Here are 14 crystals of space group I4/mmm that contain platinum. We calculated their formation energy and elastic constant C33 with PET-OMat-S, using UPET 0.3.1. Everything is calculated except the mean atomic mass. That one you read off the formula.

```
crystal      mean atomic mass (u)  formation energy (eV/atom)  C33 (GPa)
Mn2CoNi12Pt                 66.76                       -0.07     249.78
CoPt2Si6                    68.62                       -0.44     204.11
Fe4Ni3Pt                    74.32                       -0.10     299.83
AlCo2Pt                     84.98                       -0.36     165.65
Fe2CoPt                     91.43                       -0.09     234.80
PtRu4                      119.87                        0.05     414.31
MnFe3Pt4                   125.35                       -0.25     252.70
Mn4Pt5                     132.79                       -0.31     199.37
Co4Pt5                     134.57                       -0.08     240.76
Pt8Si3Ge                   143.13                       -0.63     231.09
Pt8SiGe3                   150.55                       -0.47     222.58
Pd3Pt5                     161.83                       -0.04     244.85
Pt5B                       164.37                       -0.03     281.30
VPt8                       179.06                       -0.28     300.55
```

Now compare the formation energy with the elastic constant C33. A higher formation energy mostly comes with a higher elastic constant C33. Here's an exception. The formation energy of Pd3Pt5, -0.04 eV/atom, is higher than the -0.28 eV/atom of VPt8. Even so, the elastic constant C33 of Pd3Pt5 is lower: 244.85 GPa, where VPt8 has 300.55 GPa. Which crystal has the highest formation energy? That's PtRu4, at 0.05 eV/atom. The lowest belongs to Pt8Si3Ge, at -0.63 eV/atom. Mean formation energy: -0.51 eV/atom for the 3 crystals that contain silicon, -0.14 eV/atom for the others.